The Poisson's ratio, elastic constant C13 and lattice parameter a of 6 crystals of space group P-4m2 were computed at the EAM level with LAMMPS. The table below collects the results.

\begin{tabular}{lrrr}
\hline
crystal & Poisson's ratio & C13 (GPa) & a (Å) \\
\hline
Fe2Co3Pt3 & 0.3769 & 184.9 & 3.684 \\
Fe2Co3Ni3 & 0.3325 & 143.1 & 3.549 \\
Co2Ni3Cu3 & 0.3027 & 132.5 & 3.563 \\
TaW7 & 0.2917 & 143.1 & 5.136 \\
Co3Pd3PtW & 0.4003 & 208.0 & 3.777 \\
Fe2Co3Pd3 & 0.3618 & 157.9 & 3.715 \\
\hline
\end{tabular}

Of all entries, the Poisson's ratio of Co3Pd3PtW was highest (0.4003), and that of TaW7 was lowest (0.2917). A higher elastic constant C13 generally went together with a higher Poisson's ratio. TaW7 and Co2Ni3Cu3 did not follow this tendency. TaW7 had the higher elastic constant C13 of the two (143.1 GPa against 132.5 GPa), but its Poisson's ratio of 0.2917 was lower than the 0.3027 of Co2Ni3Cu3. For Fe2Co3Ni3 0.3325, Fe2Co3Pd3 0.3618, Fe2Co3Pt3 0.3769, in which one element moved down its group, the Poisson's ratio went up at every step.